We calculated the substitution energy and maximum gap near the Fermi level of 6 point defects in crystals that contain mercury with PBEsol, using SIESTA 5.4.2, and collect the results in the table below.

| crystal | crystal structure | defect | substitution energy (eV) | max. gap near the Fermi level (eV) |
|---|---|---|---|---|
| In2HgSe4 | I-4 | Al-doped, cell of 35 atoms | -0.575 | 0.7 |
| Hg6Si2O7 | C2/m | Zn-doped, cell of 30 atoms | -0.521 | 1.4 |
| ZnHg2Te3 | C2 | Al-doped, cell of 24 atoms | 0.127 | 0.2 |
| Ga2HgTe4 | I-4 | Cd-doped, cell of 35 atoms | 0.765 | 0.8 |
| Zn2BeHgTe4 | Pmm2 | Sb-doped, cell of 32 atoms | 0.986 | 0.9 |
| Cd3HgS4 | Amm2 | Ag-doped, cell of 32 atoms | 1.414 | 0.7 |

The substitution energy ranges from -0.575 eV for Al-doped In2HgSe4 to 1.414 eV for Ag-doped Cd3HgS4. We find no evident connection between the maximum gap near the Fermi level and the substitution energy for this set of crystals. The defects were treated as neutral, and their energies are referenced to atoms exchanged with the pure elements.